## Calculated density, elastic constant C44 and bulk modulus for crystals that contain oxygen

The table below lists the density, elastic constant C44 and bulk modulus of 7 crystals that contain oxygen, all calculated with MACE-MPA-0 in MACE 0.3.16.

| crystal | density (g/cm³) | C44 (GPa) | bulk modulus (GPa) |
|---|---|---|---|
| LaLuCu2Te2O2 (P4mm) | 7.71 | 3.6 | 70.11 |
| CdCuO2 (R3m) | 6.06 | 11.5 | 99.77 |
| PrTiSO2 (P4/mmm) | 5.56 | 18.2 | 143.06 |
| Zr8O13 (R-3) | 5.09 | 40.6 | 149.90 |
| Al2CuAgO4 (P-6m2) | 5.50 | 35.1 | 164.05 |
| LaTi2AgO6 (P4/mmm) | 6.04 | 72.0 | 193.25 |
| TaNbO4 (P-42_1m) | 7.72 | 69.2 | 249.42 |

On the whole, elastic constant C44 and bulk modulus rise together here. Where the elastic constant C44 is higher, the bulk modulus is usually higher as well. Compare Zr8O13 with Al2CuAgO4. Although Zr8O13 has the higher elastic constant C44, 40.6 GPa against 35.1 GPa, its bulk modulus of 149.90 GPa is lower than that of Al2CuAgO4, 164.05 GPa. If you sort by elastic constant C44, LaTi2AgO6 comes out on top with 72.0 GPa and LaLuCu2Te2O2 at the bottom with 3.6 GPa. The mean elastic constant C44 is 16.7 GPa for the 3 crystals that contain copper and 50.0 GPa for all the others.